# Table of effective electron mass and mean nearest-neighbour distance across crystals that contain nitrogen

For 11 crystals that contain nitrogen we calculated the effective electron mass and mean nearest-neighbour distance with rev-vdW-DF2, using VASP. The results are collected in the table below.

```
crystal    structure  electron mass (mₑ)  mean nearest-neighbour distance (Å)
Ga2B2AsN3      P-6m2               0.177                               1.8155
InBN2           Pmmn               0.235                               1.6205
In3B5N8         Pmm2               0.252                               1.5447
AlB3P2N2          Cm               0.464                               1.7499
B3PN2           Cmcm               0.484                               1.5391
Ga2B2AsN3       Pmm2               0.547                               1.7187
ScGa2BN4        P3m1               0.579                               1.8102
B6SbN5           R32               0.747                               1.5476
HgSbI2N         Amm2               0.826                               2.3982
InB2N3      P6_3/mcm               0.870                               1.5663
GaB5P2N4          Cm               0.888                               1.5762
```

Of the crystals listed, HgSbI2N has the largest mean nearest-neighbour distance (2.3982 Å) and B3PN2 has the smallest mean nearest-neighbour distance (1.5391 Å). The effective electron mass and the mean nearest-neighbour distance of these crystals do not follow each other in any clear way.